# Crystals of space group F222 and their computed formation energy and minimum optical phonon frequency

Here is what I got for 11 crystals of space group F222. The table lists their formation energy and minimum optical phonon frequency, all calculated with PET-OMat-S in UPET.

| crystal | formation energy (eV/atom) | min. optical phonon at Γ (cm⁻¹) |
|---|---|---|
| Ga2Si3Ge | 0.237 | -46 |
| InSn5 | 0.019 | 12 |
| TaNiSi2Ge2 | 0.006 | -78 |
| TiAl4W | -0.138 | 25 |
| TiNbAl4 | -0.194 | -61 |
| TiNiSi4 | -0.214 | 71 |
| NbWSi4 | -0.395 | 166 |
| ScNbSi4 | -0.450 | 174 |
| ZrTiSi2Ge2 | -0.474 | 110 |
| ZrTaSi4 | -0.493 | 148 |
| ZrNbSi4 | -0.535 | 169 |

Ga2Si3Ge has the highest formation energy in the table at 0.237 eV/atom, and ZrNbSi4 has the lowest formation energy at -0.535 eV/atom. In general, the formation energy goes down as the minimum optical phonon frequency goes up. Where the minimum optical phonon frequency is higher, the formation energy tends to be lower. It doesn't hold for every pair. For Ga2Si3Ge I get a minimum optical phonon frequency of -46 cm⁻¹ and a formation energy of 0.237 eV/atom, for TaNiSi2Ge2 a minimum optical phonon frequency of -78 cm⁻¹ and a formation energy of 0.006 eV/atom, so Ga2Si3Ge has the higher minimum optical phonon frequency but its formation energy is higher. The negative values in the phonon table are imaginary frequencies, written with a minus sign by convention. They tell me the structure is unstable in this form.